Here are 17 crystals that contain silicon with their Sommerfeld coefficient and maximum lasting d-shell moment. The values were calculated with PBEsol+DMFT, using w2dynamics. The structures were not relaxed with the same method. That step had been done with PBEsol beforehand. The DMFT results are for the paramagnetic state at 600 K. The mean atomic mass column did not need any calculation, since it comes straight from the chemical formula.

| crystal | structure | Sommerfeld coefficient γ (mJ/(K²·mol of atoms)) | mean atomic mass (u) | max. lasting moment of a d shell (μB) |
|---|---|---|---|---|
| Fe2Ni2Ir5Si | P4/mmm | 4.7 | 121.8 | 1.200 |
| TaPdSi | Pnma | 1.3 | 105.2 | 0.030 |
| Pd2Si | antifluorite | 1.3 | 80.3 | 0.020 |
| CdCo6Hg2Si3 | Cmmm | 2.0 | 79.3 | 0.193 |
| Fe6SiSn2 | P-62m | 45.0 | 66.7 | 1.855 |
| Fe6SiGeSn | P-6 | 34.0 | 61.6 | 1.827 |
| FeSiGe | I4/mmm | 1.2 | 52.2 | 0.252 |
| V2SiGe | Pmc2_1 | 5.2 | 50.6 | 0.609 |
| Ti2SiGe | Pmc2_1 | 0.6 | 49.1 | 0.061 |
| Co2Si | P6_3/mmc | 3.4 | 48.7 | 0.262 |
| FeCo3Si2 | P3m1 | 11.3 | 48.1 | 1.006 |
| WMoSi2C4 | P3m1 | 1.2 | 48.0 | 0.161 |
| Mn4Si3Ge | R3 | 6.0 | 47.1 | 0.776 |
| CaCoNiSi2 | I-4m2 | 2.3 | 42.8 | 0.268 |
| MgCo2Si | Heusler | 1.1 | 42.6 | 0.159 |
| LiCo2Si | Heusler | 1.2 | 38.2 | 0.104 |
| VSi2 | Fddd | 1.5 | 35.7 | 0.181 |

The maximum lasting d-shell moment and the Sommerfeld coefficient mostly move together in this table, with a larger maximum lasting d-shell moment usually meaning a larger Sommerfeld coefficient. The tendency does not hold for MgCo2Si and Pd2Si. Although MgCo2Si has a larger maximum lasting d-shell moment (0.159 μB against 0.020 μB), its Sommerfeld coefficient (1.1 mJ/(K²·mol of atoms)) is smaller than that of Pd2Si (1.3 mJ/(K²·mol of atoms)).

The same kind of exception shows up for FeSiGe and TaPdSi. Going by maximum lasting d-shell moment, FeSiGe is ahead with 0.252 μB to 0.030 μB, and still its Sommerfeld coefficient of 1.2 mJ/(K²·mol of atoms) is smaller than the 1.3 mJ/(K²·mol of atoms) we get for TaPdSi. The Sommerfeld coefficient ranges from 0.6 mJ/(K²·mol of atoms) for Ti2SiGe up to 45.0 mJ/(K²·mol of atoms) for Fe6SiSn2. If you separate out the 5 crystals that contain iron, their mean Sommerfeld coefficient is 19.2 mJ/(K²·mol of atoms), compared with 2.3 mJ/(K²·mol of atoms) for the rest. Whether all of these crystals can be made is not something these calculations show. Some of them exist only on paper.